The following table summarises density of states near the Fermi level and formation energy for 13 crystals of four elements. The values were computed in VASP at the rev-vdW-DF2 level.

| crystal | DOS within 0.2 eV of the Fermi level (states/eV per atom) | formation energy (eV/atom) |
|---|---|---|
| ZrSi4Ge4C (R3m) | 0.470 | 0.26 |
| CdGePCl (P3m1) | 0.248 | −0.06 |
| Ge3Te2Se2S2 (C2/m) | 0.445 | −0.11 |
| Cu2Ge2TeSe3 (Pm) | 0.434 | −0.11 |
| GaGeSbTe4 (R3m) | 0.414 | −0.12 |
| FeNiTeSe (Pmm2) | 0.803 | −0.17 |
| NbFeTe2S2 (P-6m2) | 1.096 | −0.33 |
| TaWTe2Se2 (P-6m2) | 0.556 | −0.43 |
| Cd4TeSe2S (P4mm) | 0.187 | −0.43 |
| ZrWTe3Se (P3m1) | 0.337 | −0.51 |
| ZrPt2Te3Se3 (Cm) | 0.271 | −0.59 |
| TaMoTe2S2 (P3m1) | 0.589 | −0.64 |
| ZnSiGe2O5 (P3m1) | 0.118 | −1.45 |

Of the crystals listed, ZrSi4Ge4C has the highest formation energy, at 0.26 eV/atom, and ZnSiGe2O5 the lowest, at −1.45 eV/atom. No clear relation between the density of states near the Fermi level and the formation energy is found in this table.